## Computed volume per atom and density for crystals of space group Pmmm

This table collects the volume per atom and density of 19 crystals of space group Pmmm. Each value was calculated in VASP with PBEsol.

| crystal | volume per atom (Å³) | density (g/cm³) |
|---|---|---|
| Hf4AlGaPt2 | 17.63 | 14.14 |
| MnCoPdPt | 13.24 | 13.02 |
| MnNi2Pd | 11.89 | 9.73 |
| HfNbB4 | 9.39 | 9.27 |
| Fe2Co3Ni3 | 10.56 | 9.13 |
| HfTaNb2O8 | 11.88 | 7.84 |
| TaNb3P4 | 15.82 | 7.66 |
| Ti2Nb2CN3 | 10.11 | 6.89 |
| Co3PtSi8 | 13.26 | 6.23 |
| Nb3Al5 | 16.03 | 5.36 |
| Co3PdSi8 | 13.19 | 5.33 |
| MoTe3O12 | 13.67 | 5.09 |
| Co3NiSi8 | 12.57 | 5.07 |
| TiCo2RuSi8 | 13.65 | 4.98 |
| SrCaZrVO6 | 12.44 | 4.88 |
| YSc5N6 | 11.72 | 4.70 |
| YAl3N4 | 10.03 | 4.68 |
| Sn2BrNF4 | 21.15 | 4.00 |
| SiGeSn2S8 | 20.96 | 3.93 |

The values in the table reveal no clear connection between volume per atom and density. Throughout, density is taken as the mean atomic mass divided by the volume per atom. The conversion from u per Å³ to g/cm³ is a factor of 1.6605. The largest volume per atom in the table belongs to Sn2BrNF4 (21.15 Å³), the smallest to HfNbB4 (9.39 Å³). The density of MnNi2Pd is 9.73 g/cm³ and that of YSc5N6 is 4.70 g/cm³, a clear difference, even though their volume per atom is nearly equal at 11.89 Å³ and 11.72 Å³. When one element is exchanged for the next member further down its group, as in Co3NiSi8 12.57 Å³, Co3PdSi8 13.19 Å³, Co3PtSi8 13.26 Å³, the volume per atom grows each time.